Table of computed lattice parameter a and density for crystals of space group Pm-3m that contain nitrogen

We compute the lattice parameter a and density of 17 crystals of space group Pm-3m that contain nitrogen with SevenNet-l3i5, using SevenNet, and collect the results in the table below.

```
crystal	a (Å)	density (g/cm³)
Ca3BiN	4.92	4.8
Ca3AuN	4.84	4.8
Ca3SiN	4.82	2.4
Y3AlN4	4.80	5.3
Ca3AsN	4.77	3.2
Zr3HfN4	4.59	8.7
TiIn3N4	4.59	7.7
Sc3GaN4	4.48	4.8
Cd3PdN	4.44	8.7
TiGa3N4	4.29	6.6
Ti3CrN4	4.23	5.5
Ti3TlN	4.21	8.0
TiV3N4	4.16	5.9
PdCu3N	3.88	8.9
Co3InN	3.85	8.9
CdNi3N	3.85	8.8
Ni4N	3.71	8.1
```

The density separates Sc3GaN4 (4.8 g/cm³) from Cd3PdN (8.7 g/cm³), even though their lattice parameter a nearly matches (4.48 Å and 4.44 Å). The lattice parameter a and the density run in opposite directions: where the lattice parameter a is larger, the density is usually lower. Compared with TiV3N4, Zr3HfN4 has a larger lattice parameter a (4.59 Å against 4.16 Å), yet a higher density (8.7 g/cm³ against 5.9 g/cm³), contrary to the trend. For the 4 entries that contain calcium, the average density comes to 3.8 g/cm³, while the remaining entries average 7.4 g/cm³.